We collect here the estimated Vickers hardness, longitudinal speed of sound and elastic constant C13 of 12 crystals that contain aluminium. Each value was computed with PET-OMat-S using UPET. Calculations of this kind do not show whether all of these crystals can be made. Some of them exist only on paper.

| crystal | structure | estimated Vickers hardness (GPa) | longitudinal speed of sound (km/s) | C13 (GPa) |
|---|---|---|---|---|
| AlIn7P8 | P-42m | 5.0 | 4.91 | 46.83 |
| Al2Ga2InN5 | R3m | 14.4 | 7.47 | 73.65 |
| AlGa5Sb3P3 | R3 | 4.5 | 4.58 | 26.50 |
| Al2InAsP2 | I-4m2 | 5.8 | 5.78 | 52.07 |
| Al3In2P5 | R3m | 5.9 | 6.06 | 38.32 |
| Al4GaB7N12 | P3m1 | 24.7 | 11.38 | 91.52 |
| Al4GaN5 | R3m | 18.2 | 9.58 | 72.31 |
| AlIn2N3 | I-4m2 | 10.5 | 6.28 | 112.74 |
| Al3Ga2Sb4P | R3m | 4.6 | 4.59 | 26.14 |
| Al2InB5N8 | I-4m2 | 19.7 | 9.96 | 155.33 |
| Al5As4P | R3m | 6.2 | 6.09 | 34.86 |
| Al3Ga2As4P | R3m | 6.2 | 5.52 | 31.48 |

The data show a tendency for the elastic constant C13 and the longitudinal speed of sound to move together. A crystal with a higher elastic constant C13 mostly has a higher longitudinal speed of sound. AlIn7P8 runs against this tendency when compared with Al5As4P. Its elastic constant C13 is higher, with 46.83 GPa as opposed to 34.86 GPa. Its longitudinal speed of sound, however, is lower, with 4.91 km/s as opposed to 6.09 km/s. At 155.33 GPa, the elastic constant C13 of Al2InB5N8 is the highest in the set. At 26.14 GPa, that of Al3Ga2Sb4P is the lowest.